**Results for crystals of three elements: elastic constant C12, elastic constant C33, minimum optical phonon frequency and density**

This table holds calculated elastic constant C12, elastic constant C33, minimum optical phonon frequency and density for 7 crystals of three elements. The calculations were done in SevenNet 0.13.0 at the SevenNet-0 level.

```
crystal	C12 (GPa)	C33 (GPa)	min. optical phonon at Γ (cm⁻¹)	density (g/cm³)
YAlO3 (R32)	134.4	219.49	144.43	4.7
HfWN (P3m1)	190.6	435.79	86.15	15.2
HfGeO4 (P-42_1m)	150.4	426.14	108.37	7.8
Ru4SiGe (P-6m2)	311.2	314.85	-80.80	10.1
Zn3HgO4 (P3m1)	93.1	205.36	23.52	7.0
AgHg2N (P4/mmm)	79.0	72.27	-226.12	8.6
Zr2GeO6 (P-3m1)	145.8	280.08	-166.92	6.0
```

Crystals with a higher elastic constant C33 mostly have a higher elastic constant C12 as well. One exception is HfWN. Its elastic constant C33 is higher than that of Ru4SiGe (435.79 GPa against 314.85 GPa), and still its elastic constant C12, at 190.6 GPa, is lower than that of Ru4SiGe, at 311.2 GPa. The 3 crystals that contain germanium have a mean elastic constant C12 of 202.5 GPa. For the others, the mean is 124.3 GPa. The table lists the phonon frequencies. A value below zero should be understood as an imaginary frequency, which shows that this form of the structure is not stable.